**Band gaps in a set of crystals of four elements**

The table below gives the band gaps of 11 crystals of four elements, calculated with HSE06 in VASP 6.6.1. The geometries used here are not relaxed with the same method as the properties. They come from an earlier relaxation with r2SCAN. Of the quantities tabulated, only the mean atomic mass is obtained from the formula rather than calculated.

| crystal | mean atomic mass (u) | band gap (eV) |
|---|---|---|
| Ba2TiSnS6 (P4mm) | 63.4 | 0.6 |
| LuScTi2O7 (C2/m) | 38.9 | 5.4 |
| Zr10ZnCdPb6 (P-31m) | 129.6 | 0.0 |
| Y3ScIn2N6 (Pmmm) | 52.1 | 1.4 |
| Sc2AlRuO6 (R-3) | 31.4 | 2.2 |
| TiWSiC (R3m) | 68.0 | 0.0 |
| Cd2Hg3Te4Se (C2) | 141.6 | 0.4 |
| LaLuAl2O6 (P4/mmm) | 46.4 | 4.7 |
| AlGa2In2P5 (R3m) | 55.1 | 1.8 |
| BeAl2SiN4 (I-42m) | 18.4 | 4.7 |
| KNaNb2O6 (R3m) | 34.4 | 3.7 |

The 4 crystals that contain oxygen have a mean band gap of 4.0 eV, against 1.3 eV for the rest. There is a general tendency for the band gap to be smaller where the mean atomic mass is higher, although the pattern is not strict. An exception is LaLuAl2O6 compared with Sc2AlRuO6: although the mean atomic mass of LaLuAl2O6 is higher (46.4 u against 31.4 u), its band gap is larger (4.7 eV against 2.2 eV). Calculations of this sort leave open whether each of these crystals can be made. Some have so far existed only on paper.